Here you find 18 crystals of four elements with their band gap, effective hole mass, effective electron mass and mean nearest-neighbour distance, each calculated with r2SCAN in VASP.

<table>
<tr><th>crystal</th><th>structure</th><th>band gap (eV)</th><th>hole mass (mₑ)</th><th>electron mass (mₑ)</th><th>mean nearest-neighbour distance (Å)</th></tr>
<tr><td>Rb2NaSbCl6</td><td>Fm-3m</td><td>3.402</td><td>2.195</td><td>0.592</td><td>2.87</td></tr>
<tr><td>Zn3Cd3Te5Se</td><td>P3m1</td><td>0.750</td><td>0.287</td><td>0.128</td><td>2.68</td></tr>
<tr><td>Ca8Bi3AsO2</td><td>Amm2</td><td>1.345</td><td>0.260</td><td>0.257</td><td>2.67</td></tr>
<tr><td>Mg2Ge2Sb3As</td><td>C2</td><td>0.711</td><td>0.132</td><td>0.076</td><td>2.57</td></tr>
<tr><td>Be2Cd3Se4S</td><td>I-4m2</td><td>1.498</td><td>0.356</td><td>0.157</td><td>2.44</td></tr>
<tr><td>NaBiSO</td><td>I4_1md</td><td>0.612</td><td>0.333</td><td>0.372</td><td>2.41</td></tr>
<tr><td>Y6ScInN8</td><td>P2/m</td><td>0.906</td><td>0.492</td><td>0.277</td><td>2.39</td></tr>
<tr><td>Al3Ga3AsP5</td><td>P3m1</td><td>1.601</td><td>0.358</td><td>0.317</td><td>2.37</td></tr>
<tr><td>Y2Sc2InN5</td><td>C2/m</td><td>1.164</td><td>0.584</td><td>0.372</td><td>2.29</td></tr>
<tr><td>YAlIn2N4</td><td>C2/m</td><td>1.472</td><td>0.476</td><td>0.163</td><td>2.22</td></tr>
<tr><td>YInCd2O5</td><td>P6_3/mmc</td><td>1.437</td><td>1.755</td><td>0.262</td><td>2.17</td></tr>
<tr><td>YSc2Al2N5</td><td>C2/m</td><td>1.189</td><td>0.477</td><td>0.406</td><td>2.13</td></tr>
<tr><td>ScAlInN3</td><td>Imm2</td><td>2.363</td><td>0.556</td><td>0.560</td><td>2.13</td></tr>
<tr><td>ZrHfPb2O6</td><td>Imm2</td><td>3.127</td><td>0.602</td><td>0.347</td><td>2.10</td></tr>
<tr><td>GaAu2BiO4</td><td>P-3m1</td><td>0.609</td><td>0.511</td><td>0.463</td><td>2.09</td></tr>
<tr><td>La2AlBiO6</td><td>C2/m</td><td>2.756</td><td>1.976</td><td>1.101</td><td>2.06</td></tr>
<tr><td>Sc2AlInN4</td><td>P3m1</td><td>2.111</td><td>0.632</td><td>0.273</td><td>2.03</td></tr>
<tr><td>La2LuAl3O9</td><td>Cmmm</td><td>3.840</td><td>0.880</td><td>0.526</td><td>2.01</td></tr>
</table>

The effective hole mass is largest for Rb2NaSbCl6, at 2.195 mₑ, and smallest for Mg2Ge2Sb3As, at 0.132 mₑ. As the effective hole mass rises, the effective electron mass tends to rise too. The tendency breaks for YInCd2O5 and YSc2Al2N5. With 1.755 mₑ against 0.477 mₑ, the effective hole mass of YInCd2O5 is larger, yet its effective electron mass (0.262 mₑ) is smaller than that of YSc2Al2N5 (0.406 mₑ). Averaged over the 3 crystals that contain arsenic, the effective hole mass comes to 0.250 mₑ. The other crystals give a mean of 0.807 mₑ.